Calculated Debye temperature, band gap and lattice parameter c of crystals of space group I-4 that contain oxygen

The table lists the Debye temperature, band gap and lattice parameter c of 9 crystals of space group I-4 that contain oxygen. All values were calculated with r2SCAN in VASP 6.6.1.

```
crystal,elastic Debye temperature (K),band gap (eV),c (Å)
AlNO4,506.74,6.7,6.410
GaPO4,343.64,5.5,7.431
BeTeO4,293.33,3.5,7.365
AlSbO4,244.59,3.8,7.904
AlPO4,433.93,6.5,7.386
BeSO4,549.80,7.9,6.906
BPO4,722.34,8.3,6.662
BaSrAgSbO6,364.93,1.0,9.128
AlAsO4,330.50,5.3,7.570
```

At the top of the range in Debye temperature stands BPO4, with 722.34 K. At the bottom stands AlSbO4, with 244.59 K. Crystals with a higher Debye temperature mostly have a larger band gap as well. There are exceptions. The tendency fails for BaSrAgSbO6 and AlSbO4. Of the two, BaSrAgSbO6 has the higher Debye temperature, with 364.93 K against 244.59 K. But the band gap of BaSrAgSbO6 is smaller: 1.0 eV against 3.8 eV. Along AlNO4 506.74 K, AlPO4 433.93 K, AlAsO4 330.50 K, AlSbO4 244.59 K, one element is replaced by the next one down its group. Each step lowers the Debye temperature.